# Minimum direct gap, ionisation energy and electron affinity for a set of films with (11-20) faces

The values in the table below are the minimum direct gap, ionisation energy and electron affinity of 11 films with (11-20) faces, calculated with revTPSS using VASP. For the structures, I took the ones previously relaxed with PBEsol.

```
crystal           crystal structure   film  minimum direct gap (eV)  ionisation energy (eV)  electron affinity (eV)
Al2AsP(11-20)                   R3m  9.9 Å                    1.265                    5.55                   4.708
Sn2TeSe(11-20)                 R-3m  8.7 Å                    0.641                    4.53                   3.950
Ga5As4P(11-20)                  R3m  6.0 Å                    0.527                    5.07                   4.890
AlGaInAs3(11-20)               P3m1  8.2 Å                    1.418                    5.13                   4.026
Zn2TeS(11-20)                   R3m  6.1 Å                    2.022                    5.53                   3.730
AlBP2(11-20)                    R3m  3.5 Å                    1.725                    5.72                   4.022
MgHgTeSe(11-20)                P3m1  8.9 Å                    1.464                    5.75                   4.281
Na4HgP2(11-20)                 R-3m  9.9 Å                    1.038                    3.49                   2.489
SrCdF4(11-20)                  R-3m  7.9 Å                    4.581                    6.66                   2.329
Ge2TeS(11-20)                   R3m  4.0 Å                    1.041                    4.91                   3.933
Cd2PI(11-20)                   P3m1  8.7 Å                    1.534                    5.25                   3.712
```

The ionisation energy follows the minimum direct gap fairly well, in the sense that crystals whose minimum direct gap is larger mostly have a higher ionisation energy too. An example that does not follow the pattern is Zn2TeS(11-20), whose minimum direct gap of 2.022 eV exceeds the 1.464 eV of MgHgTeSe(11-20), while the ionisation energy of Zn2TeS(11-20) (5.53 eV) is lower than that of MgHgTeSe(11-20) (5.75 eV). The minimum direct gap ranges from 0.527 eV for Ga5As4P(11-20) up to 4.581 eV for SrCdF4(11-20). With a minimum direct gap of 1.038 eV, Na4HgP2(11-20) is almost level with Ge2TeS(11-20) at 1.041 eV, but the ionisation energy is 3.49 eV for Na4HgP2(11-20) and 4.91 eV for Ge2TeS(11-20).